# Crystals of space group P-4m2 that contain germanium compared by lattice parameter a and net spin moment per atom

Using PBE in VASP, we obtained the lattice parameter a and net spin moment per atom of 6 crystals of space group P-4m2 that contain germanium. The table shows them. The mean atomic mass comes from the chemical formula, not from the calculations.

\begin{tabular}{lrrr}
\hline
crystal & a (Å) & mean atomic mass (u) & net moment per atom (μB) \\
\hline
VGeSnC & 3.333 & 63.57 & 0.252 \\
La2FeMoGe2 & 4.083 & 95.81 & 0.299 \\
V9SiGe2 & 4.746 & 52.65 & 0.001 \\
V4Ni2RuGe8 & 3.674 & 66.88 & 0.000 \\
La2Mn3CuGe4 & 4.221 & 79.67 & 0.347 \\
Co2NiIrGe2 & 3.680 & 85.67 & 0.482 \\
\hline
\end{tabular}

The net spin moment per atom ranges from 0.000 μB for V4Ni2RuGe8 to 0.482 μB for Co2NiIrGe2. In most cases, a larger net spin moment per atom goes with a higher mean atomic mass. An exception is VGeSnC. Its net spin moment per atom of 0.252 μB is larger than the 0.000 μB of V4Ni2RuGe8. Its mean atomic mass of 63.57 u is lower than the 66.88 u of V4Ni2RuGe8. For the 3 crystals that contain vanadium, the net spin moment per atom averages 0.084 μB. The remaining crystals average 0.376 μB.